Computed density, elastic constant C33 and Debye temperature for crystals of two elements

For 11 crystals of two elements, we calculated the density, elastic constant C33 and Debye temperature with PET-MAD-S 1.6 in UPET 0.3.1, and the results are collected in the table below.

| crystal | density (g/cm³) | C33 (GPa) | elastic Debye temperature (K) |
|---|---|---|---|
| SiO2 (P4_2/mnm) | 4.3 | 723 | 1193 |
| Al2S3 (R-3c) | 2.9 | 191 | 571 |
| WGe2 (I4/mmm) | 12.1 | 368 | 449 |
| WN (wurtzite) | 13.9 | 610 | 358 |
| V3Pd2 (I4/mmm) | 8.7 | 208 | 347 |
| NbMo (CsCl type) | 9.3 | 270 | 333 |
| InPd5 (R32) | 11.4 | 234 | 250 |
| InPd2 (P6_3/mmc) | 10.8 | 235 | 224 |
| NbAu3 (P4/mmm) | 16.0 | 164 | 200 |
| LiBi (P4/mmm) | 7.5 | 45 | 145 |
| RbI3 (I4/mmm) | 4.5 | 10 | 93 |

Among the crystals listed, the highest Debye temperature is found for SiO2, at 1193 K, while RbI3 has the lowest, at 93 K. A higher Debye temperature is, for most entries, accompanied by a higher elastic constant C33. One departure from this trend involves Al2S3 and NbMo: although the Debye temperature of Al2S3 is higher (571 K versus 333 K), its elastic constant C33, 191 GPa, is lower than that of NbMo, 270 GPa.